### Ionisation energy and band gap for a set of films that contain lithium

Calculated ionisation energy and band gap are given for 8 films that contain lithium, using LAK as implemented in VASP. All structures had previously been relaxed at the r2SCAN level.

| crystal | crystal structure | film | ionisation energy (eV) | band gap (eV) |
|---|---|---|---|---|
| LiCl(110) | rock salt | 14.3 Å | 7.160 | 5.829 |
| LiBO2(010) | P2_1/c | 10.9 Å | 6.803 | 5.899 |
| Li2GePbS4(100) | I-42m | 16.2 Å | 6.615 | 2.343 |
| Li2GeO3(100) | Cmc2_1 | 4.8 Å | 6.402 | 4.472 |
| LiC(100) | Immm | 10.9 Å | 6.322 | 3.841 |
| Li2CN2(100) | I4/mmm | 3.7 Å | 5.122 | 3.808 |
| Li2S(11-20) | P6_3/mmc | 3.9 Å | 4.978 | 3.292 |
| Li4HN(110) | I4_1/a | 8.5 Å | 3.576 | 2.029 |

The data show a tendency for ionisation energy to be higher where band gap is larger. For LiC(100) and Li2GePbS4(100), the trend is reversed: 3.841 eV against 2.343 eV in band gap, but 6.322 eV against 6.615 eV in ionisation energy, so the ionisation energy of LiC(100) is lower. Band gaps range from 2.029 eV for Li4HN(110) to 5.899 eV for LiBO2(010).